### Calculated minimum direct gap and density of crystals of space group P6_3/mmc

The table below lists 7 crystals of space group P6_3/mmc with their minimum direct gap and density. All values were calculated with PBE+D4 in CP2K 2026.2.

\begin{tabular}{lrr}
\hline
crystal & minimum direct gap (eV) & density (g/cm³) \\
\hline
InSe & 0.34 & 5.42 \\
GaSe & 0.79 & 5.02 \\
NaS & 1.18 & 2.09 \\
GaCuO2 & 1.59 & 6.13 \\
GaAgO2 & 1.68 & 7.12 \\
SrO & 2.67 & 4.14 \\
LiGaO2 & 2.84 & 4.09 \\
\hline
\end{tabular}

We do not see any clear link between density and minimum direct gap for these crystals.